Calculations with LDA in CP2K provide the effective hole mass, lattice parameter a and minimum direct gap of the 6 crystals of space group Imm2 that contain nitrogen shown in the table below.

\begin{tabular}{lrrr}
\hline
crystal & hole mass (mₑ) & a (Å) & minimum direct gap (eV) \\
\hline
As3N5 & 1.4 & 2.8340 & 1.7 \\
Ge2N2O & 1.4 & 3.0272 & 3.6 \\
YScAlN3 & 0.4 & 3.1152 & 0.9 \\
Ga4InN5 & 0.3 & 3.2241 & 1.1 \\
AlGa2N3 & 0.5 & 3.1338 & 2.6 \\
ScAlGaN3 & 0.5 & 2.9781 & 2.0 \\
\hline
\end{tabular}

As a rule, though with some exceptions, the crystals with a larger lattice parameter a are those with a smaller effective hole mass. Ge2N2O departs from this tendency. Its lattice parameter a is larger than that of ScAlGaN3 (3.0272 Å against 2.9781 Å), yet its effective hole mass is larger (1.4 mₑ against 0.5 mₑ). The 3 crystals that contain gallium have a mean effective hole mass of 0.4 mₑ, compared with 1.1 mₑ for the remainder.